Distance to the site's neighbours and density of states near the Fermi level of point defects in crystals that contain molybdenum

For 8 point defects in crystals that contain molybdenum, the distance to the site's neighbours and density of states near the Fermi level were computed at the PBE+D3(BJ) level with VASP. The table gives the results.

| crystal | crystal structure | defect | mean distance to neighbours (Å) | DOS within 0.4 eV of the Fermi level (states/eV per atom) |
|---|---|---|---|---|
| MoSnSe2S2 | P3m1 | Nb-doped, cell of 24 atoms | 2.51 | 0.264 |
| HfMoSe4 | P-3m1 | 4.17% Sb | 3.06 | 0.301 |
| NbMoS4 | P-6m2 | Ta-doped, cell of 24 atoms | 2.45 | 0.350 |
| MoTe2 | P2_1/m | 12.5% In | 2.97 | 0.414 |
| NbMoSe3S | P3m1 | As-doped, cell of 24 atoms | 2.55 | 0.429 |
| NbMoSe4 | P-6m2 | 25% As | 2.64 | 0.558 |
| ZrMoS4 | Pmmn | Lu-doped, cell of 24 atoms | 2.60 | 0.558 |
| TiMoS4 | P-6m2 | In-doped, cell of 24 atoms | 2.58 | 0.565 |

- The distance to the site's neighbours is largest for HfMoSe4 with 4.17% Sb at 3.06 Å and smallest for Ta-doped NbMoS4 at 2.45 Å.
- The distance to the site's neighbours and the density of states near the Fermi level show no clear relation in this table.
- Crystals that contain sulfur (5 in the table) reach a mean distance to the site's neighbours of 2.54 Å, compared with 2.89 Å for the rest.